**Calculated values of minimum direct gap, electron affinity and ionisation energy for films that contain sulfur**

The table lists 6 films that contain sulfur together with their minimum direct gap, electron affinity and ionisation energy, calculated with PW91 in Quantum ESPRESSO. The crystal structures had previously been relaxed with PBEsol.

| crystal | crystal structure | film | minimum direct gap (eV) | electron affinity (eV) | ionisation energy (eV) |
|---|---|---|---|---|---|
| PbS(110) | rock salt | 12.5 Å | 1.06 | 3.5 | 4.56 |
| SrS(001) | rock salt | 17.9 Å | 2.42 | 2.2 | 4.59 |
| Pb2SeS(11-20) | R-3m | 8.5 Å | 1.26 | 3.5 | 4.67 |
| MgZn2S3(11-20) | P3m1 | 7.7 Å | 2.74 | 3.4 | 6.18 |
| HgS(110) | zinc blende | 10.4 Å | 0.50 | 5.0 | 5.53 |
| RbAuS(100) | Cmcm | 9.9 Å | 1.89 | 2.3 | 4.14 |

The largest minimum direct gap in the table belongs to MgZn2S3(11-20), with 2.74 eV, and the smallest to HgS(110), with 0.50 eV. Crystals with a larger electron affinity tend to have a smaller minimum direct gap. Of MgZn2S3(11-20) and SrS(001), it is MgZn2S3(11-20) that has the larger electron affinity (3.4 eV, against 2.2 eV for SrS(001)). Its minimum direct gap, however, is larger: 2.74 eV against 2.42 eV.